The table lists maximum atomic spin moment and maximum gap near the Fermi level for 12 point defects in crystals that contain hafnium. All values were calculated with PBE0 in VASP 6.6.1. The crystal structures had been relaxed with a different method, PBEsol, before these calculations.

```
crystal     crystal structure                                      defect  max. spin moment of an atom (μB)  max. gap near the Fermi level (eV)
ZrHf2TiO8               P-42m           Li interstitial, cell of 25 atoms                               0.5                               3.647
ZrHfO4                  P-4m2                  Ta-doped, cell of 24 atoms                               0.7                               4.240
HfTiO4                 Pmn2_1                  Sb-doped, cell of 24 atoms                               0.3                               2.401
Hf3TiO8                 I-42m                  Ta-doped, cell of 24 atoms                               0.4                               3.860
HfTi3O8                  P2/m  Ti vacancy (site 1 of 2), cell of 23 atoms                               0.6                               2.414
HfSiO4                  F-43m                  Al-doped, cell of 24 atoms                               0.2                               5.927
HfO2                   P2_1/c                                       25% Y                               0.3                               4.566
Zr3HfO8                 I-42m                  Ta-doped, cell of 24 atoms                               0.7                               4.154
Sr2HfTiO6                I4/m                                     8.33% N                               0.6                               2.445
ZrHf3O8                  Pmm2                  Ta-doped, cell of 24 atoms                               0.7                               4.137
Ba3Hf2SnO9             P4/mmm                                     5.56% N                               0.7                               2.526
Hf2GeO6                  C222                   B-doped, cell of 36 atoms                               0.2                               4.237
```

Knowing the maximum atomic spin moment of a crystal here says little about its maximum gap near the Fermi level. The maximum gap near the Fermi level ranges from 2.401 eV for Sb-doped HfTiO4 to 5.927 eV for Al-doped HfSiO4. A mean maximum gap near the Fermi level of 2.953 eV is found for the 5 crystals that contain titanium, against 4.255 eV for the rest.